For 8 crystals that contain hafnium, the formation energy, minimum direct gap and effective electron mass were computed at the PBE+D3(BJ) level with VASP. The values are given in the table. Unlike the other columns, the mean atomic mass was derived from the formula rather than calculated.

<table>
<tr><th>crystal</th><th>formation energy (eV/atom)</th><th>mean atomic mass (u)</th><th>minimum direct gap (eV)</th><th>electron mass (mₑ)</th></tr>
<tr><td>HfSn3S8 (C2/m)</td><td>-0.789</td><td>66</td><td>0.9</td><td>0.464</td></tr>
<tr><td>HfSn2S6 (R-3)</td><td>-0.847</td><td>68</td><td>0.9</td><td>0.485</td></tr>
<tr><td>Hf3SnSe5S3 (P3m1)</td><td>-1.221</td><td>95</td><td>0.9</td><td>0.503</td></tr>
<tr><td>Hf3SeS5 (P31m)</td><td>-1.636</td><td>86</td><td>1.5</td><td>0.536</td></tr>
<tr><td>ZrHf2SeS5 (P3m1)</td><td>-1.625</td><td>76</td><td>1.0</td><td>0.608</td></tr>
<tr><td>HfSn2Se2S4 (Cm)</td><td>-0.805</td><td>78</td><td>0.9</td><td>0.760</td></tr>
<tr><td>HfSnF8 (P2)</td><td>-3.002</td><td>45</td><td>4.1</td><td>0.845</td></tr>
<tr><td>HfCdBr6 (R3)</td><td>-1.423</td><td>96</td><td>2.9</td><td>0.968</td></tr>
</table>

- The formation energy ranged from -3.002 eV/atom for HfSnF8 to -0.789 eV/atom for HfSn3S8.
- Across the table, the minimum direct gap mostly decreased where the formation energy increased.
- One deviation concerned HfCdBr6 and Hf3SeS5. Although HfCdBr6 had the higher formation energy, with -1.423 eV/atom against -1.636 eV/atom, its minimum direct gap (2.9 eV) was larger than that of Hf3SeS5 (1.5 eV).